# Mean nearest-neighbour distance, ionisation energy, band gap and electron affinity across films that contain tellurium

For 18 films that contain tellurium, the mean nearest-neighbour distance, ionisation energy, band gap and electron affinity were calculated with PBEsol using GPAW, and the results are collected below.

| crystal | crystal structure | film | mean nearest-neighbour distance (Å) | ionisation energy (eV) | band gap (eV) | electron affinity (eV) |
|---|---|---|---|---|---|---|
| ZnSnTeC(11-20) | R3m | 7.6 Å | 2.17 | 4.8 | 0.46 | 4.38 |
| YCuTe2(11-20) | P3m1 | 6.4 Å | 2.65 | 4.7 | 0.62 | 4.03 |
| GaInTe2(11-20) | R-3m | 4.2 Å | 2.79 | 5.2 | 0.39 | 4.80 |
| SrPbTe2(110) | – | 9 Å, Pb at the surface | 3.12 | 5.1 | 0.76 | 4.32 |
| Ge5Te4S(010) | Cm | 8.2 Å | 2.67 | 4.7 | 0.58 | 4.10 |
| SiTe2(110) | I-42d | 15.5 Å | 2.48 | 5.4 | 0.92 | 4.53 |
| Cd3Te2Se(100) | I-4m2 | 6.8 Å | 2.68 | 5.3 | 1.34 | 3.95 |
| Ga2Te3(11-20) | R-3m | 4.1 Å | 2.62 | 5.4 | 1.06 | 4.35 |
| ZnCdHgTe3(100) | Imm2 | 6.7 Å | 2.69 | 5.1 | 1.19 | 3.86 |
| Na2CdSnTe4(100) | I-42m | 12.3 Å | 2.93 | 5.5 | 0.81 | 4.71 |
| CaMgTe2(11-20) | P3m1 | 11.8 Å | 2.82 | 5.3 | 2.43 | 2.89 |
| ZnBeTeS(010) | Cm | 7.7 Å | 2.21 | 5.7 | 2.27 | 3.47 |
| Cd2TeSe(11-20) | R3m | 4.5 Å | 2.61 | 5.5 | 1.92 | 3.61 |
| ZnCd2Te2S(11-20) | P3m1 | 4.3 Å | 2.51 | 5.5 | 2.11 | 3.44 |
| PbTe(010) | NiAs type | 15.5 Å | 3.12 | 4.6 | 0.21 | 4.35 |
| ZnTe(10-10) | – | 7 Å, Te at the surface | 2.56 | 5.2 | 1.78 | 3.43 |
| In2TeC(11-20) | R3m | 3.9 Å | 2.28 | 5.0 | 1.12 | 3.92 |
| MgCdTe2(11-20) | P3m1 | 9.2 Å | 2.75 | 5.7 | 2.07 | 3.59 |

The electron affinity ranges from 2.89 eV for CaMgTe2(11-20) up to 4.80 eV for GaInTe2(11-20). The electron affinity mostly falls as the band gap rises. It does not hold for SiTe2(110) and Ge5Te4S(010). Here the crystal with the larger band gap, SiTe2(110) (0.92 eV against 0.58 eV), is also the one whose electron affinity is larger (4.53 eV against 4.10 eV). Likewise, Ga2Te3(11-20) does not follow the pattern relative to YCuTe2(11-20). Its band gap is larger (1.06 eV, compared with 0.62 eV for YCuTe2(11-20)), and yet its electron affinity of 4.35 eV is larger than the value of 4.03 eV for YCuTe2(11-20).